Results for crystals that contain cadmium: elastic constant C33, band gap, maximum zone-centre phonon frequency without LO shift and effective electron mass

The following table gives the elastic constant C33, band gap, maximum zone-centre phonon frequency without LO shift and effective electron mass of 12 crystals that contain cadmium. Every value in it was calculated with PBEsol in the unnamed plane-wave code.

```
crystal,C33 (GPa),band gap (eV),"max. phonon at Γ, no LO shift (cm⁻¹)",electron mass (mₑ)
Rb4CdAsP (R3m),35.1,0.6,330.21,0.24
ZnCd4Te4Se (I-4m2),57.3,0.6,181.60,0.06
MgCd5Se3S3 (P3m1),87.6,0.7,360.17,0.10
Zn5Cd2Se7 (R3m),112.7,0.7,237.65,0.08
ZnCdSi2As4 (I-4),99.6,0.8,388.74,0.07
BeCd4Se5 (I-4),74.4,0.9,451.94,0.09
MgCdSe2 (P3m1),75.2,1.3,268.84,0.12
Zn4CdS5 (R3m),137.4,1.5,343.09,0.16
Mg2ZnCdSe4 (I-42m),64.9,1.6,289.11,0.13
ZrCdO3 (R3c),207.8,2.6,738.59,0.41
Sc3ZnGaCdO8 (R3m),251.2,2.7,659.48,0.32
Lu2CdSiO6 (R-3),202.8,3.1,719.48,0.38
```

Where the elastic constant C33 is higher, the band gap is mostly larger as well. Compare Zn5Cd2Se7 and Mg2ZnCdSe4. The elastic constant C33 is 112.7 GPa for Zn5Cd2Se7 and 64.9 GPa for Mg2ZnCdSe4, the band gap 0.7 eV and 1.6 eV. Here the crystal with the higher elastic constant C33 has the smaller band gap, contrary to the trend. Of the crystals in the table, Sc3ZnGaCdO8 has the highest elastic constant C33 (251.2 GPa) and Rb4CdAsP the lowest (35.1 GPa).